**Values of volume per atom, formation energy and density in crystals that contain germanium**

Using SevenNet and SevenNet-l3i5, we obtained the volume per atom, formation energy and density of 10 crystals that contain germanium, listed in the table that follows. The mean atomic mass needs no calculation beyond the formula of each crystal.

```
crystal        structure  volume per atom (Å³)  formation energy (eV/atom)  mean atomic mass (u)  density (g/cm³)
Co2ReGe          Heusler                 12.57                       0.122                  94.2            12.44
SiGe                R-3m                 21.91                       0.014                  50.4             3.82
MnRuGe          P6_3/mmc                 13.60                      -0.177                  76.2             9.31
Si2Ge3SnN8            Pm                 12.60                      -0.285                  36.1             4.75
Ti4Ni4SiGe3           Pm                 13.83                      -0.752                  56.0             6.73
Ca9GeSn2O3         P-3m1                 22.32                      -1.608                  47.9             3.57
MgZnGeO4            Imma                 10.60                      -1.915                  32.3             5.06
MgGeO3               R-3                 10.09                      -2.124                  29.0             4.77
ZrGeO4            P2_1/c                 11.44                      -2.381                  38.0             5.51
Li2Ta2SiGeO10         C2                 12.67                      -2.536                  39.8             5.21
```

The formation energy ranges from -2.536 eV/atom for Li2Ta2SiGeO10 to 0.122 eV/atom for Co2ReGe. As a rule, though not a strict one, the mean atomic mass increases along with the formation energy. MgZnGeO4 and Li2Ta2SiGeO10 run against this pattern. MgZnGeO4 has the higher formation energy (-1.915 eV/atom vs. -2.536 eV/atom), and still its mean atomic mass, 32.3 u, is lower than the 39.8 u found for Li2Ta2SiGeO10. Averaged over the 5 crystals that contain oxygen, the formation energy is -2.113 eV/atom. For the remaining crystals it is -0.216 eV/atom. The calculations do not establish that every crystal in this set can be made. Some exist only on paper.